The mean nearest-neighbour distance and longitudinal speed of sound of 17 crystals that contain bismuth were calculated with PBEsol, using the unnamed code, and are collected in the table.

| crystal | mean nearest-neighbour distance (Å) | longitudinal speed of sound (km/s) |
|---|---|---|
| Ca2ScBiO6 (R-3) | 2.13 | 6.29 |
| Mg2Bi3SbO12 (Cmm2) | 2.05 | 5.64 |
| NaHf2BiO6 (R3) | 2.11 | 5.02 |
| LuBiO4 (C2/c) | 2.09 | 4.74 |
| Zr6GeBi2 (P-62m) | 2.85 | 4.65 |
| Cd2Ag3BiO6 (C2/m) | 2.10 | 4.13 |
| Al2In2BiAs3 (Pm) | 2.53 | 4.13 |
| AlGaBiAs (P3m1) | 2.55 | 3.84 |
| BiSbAs2O8 (Pm) | 1.77 | 3.64 |
| GaIn3BiAs3 (Amm2) | 2.63 | 3.57 |
| In2BiAs (I-42d) | 2.71 | 3.28 |
| GdBi (rock salt) | 3.15 | 3.16 |
| Li4Ag2PbBi (R3m) | 2.86 | 3.13 |
| BaAgBi (P6_3/mmc) | 3.11 | 3.04 |
| AuBi (NiAs type) | 2.87 | 2.97 |
| RbBiTe2 (P6_3/mmc) | 3.26 | 2.78 |
| Bi2Se3 (P-3m1) | 2.89 | 2.41 |

The mean nearest-neighbour distance tends to fall as the longitudinal speed of sound rises. Compare Ca2ScBiO6 with BiSbAs2O8: the longitudinal speed of sound is 6.29 km/s and 3.64 km/s respectively, so Ca2ScBiO6 has the higher longitudinal speed of sound, yet its mean nearest-neighbour distance is larger (2.13 Å against 1.77 Å). RbBiTe2 has the largest mean nearest-neighbour distance in the table (3.26 Å) and BiSbAs2O8 the smallest (1.77 Å).